For 6 crystals of space group C2/m that contain phosphorus, we calculated the Young's modulus and density. The calculations used rVV10 and were carried out in the unnamed plane-wave code.

| crystal | Young's modulus (GPa) | density (g/cm³) |
|---|---|---|
| B2PN | 143 | 2.172 |
| SiP | 63 | 2.342 |
| GeP | 67 | 3.903 |
| Ge3As2P | 61 | 4.649 |
| P2Te3 | 59 | 5.437 |
| AsPTe3 | 56 | 5.703 |

The density spans a range from 2.172 g/cm³ for B2PN to 5.703 g/cm³ for AsPTe3. There is a clear tendency here. The Young's modulus is usually lower when the density is higher. Compare GeP with SiP. The density is 3.903 g/cm³ for GeP and 2.342 g/cm³ for SiP. The Young's modulus is 67 GPa for GeP and 63 GPa for SiP. So GeP has the higher density but the higher Young's modulus.